I ran MACE-MPA-0+D3(BJ) calculations in MACE for 14 crystals of three elements, and the table gives the shear modulus, Poisson's ratio and transverse speed of sound that came out of them. The mean atomic mass is not a result of the calculations. It follows from the formula.

| crystal | shear modulus (GPa) | mean atomic mass (u) | Poisson's ratio | transverse speed of sound (km/s) |
|---|---|---|---|---|
| Si3GeO8 (P2/m) | 189.0 | 24 | 0.2206 | 6.327 |
| GeSiC2 (P-4m2) | 131.7 | 31 | 0.2251 | 5.335 |
| Mg4Zn3O7 (R3m) | 90.2 | 29 | 0.2741 | 4.245 |
| SiSnC2 (P-4m2) | 86.6 | 43 | 0.2650 | 3.982 |
| AlGa3O6 (Cm) | 76.8 | 33 | 0.3012 | 3.817 |
| ZrGeO4 (P4/nbm) | 74.0 | 38 | 0.3528 | 3.523 |
| ScTa3O9 (Pnma) | 74.0 | 56 | 0.1822 | 2.985 |
| ZrGeO4 (I-4m2) | 53.6 | 38 | 0.3582 | 3.294 |
| Sc3AlO6 (Cm) | 53.5 | 26 | 0.3325 | 3.892 |
| In3AsP2 (I-4m2) | 25.8 | 80 | 0.3317 | 2.280 |
| ZnCS3 (R-3c) | 22.9 | 35 | 0.3503 | 2.591 |
| In3SbP2 (Cc) | 22.9 | 88 | 0.3336 | 2.104 |
| CaZn3O4 (Amm2) | 22.7 | 38 | 0.4045 | 2.210 |
| In3SbAs2 (Cmc2_1) | 19.1 | 103 | 0.3342 | 1.849 |

I find the highest transverse speed of sound for Si3GeO8, 6.327 km/s, and the lowest for In3SbAs2, 1.849 km/s. As a tendency, the transverse speed of sound and the shear modulus rise together in this table.

The tendency does not hold for Sc3AlO6 and ScTa3O9. The transverse speed of sound of Sc3AlO6 is 3.892 km/s and that of ScTa3O9 is 2.985 km/s, but the shear modulus of Sc3AlO6, 53.5 GPa, is lower than the 74.0 GPa of ScTa3O9. Averaged over the 3 crystals that contain silicon, the transverse speed of sound is 5.215 km/s, compared with 2.981 km/s for the remaining crystals.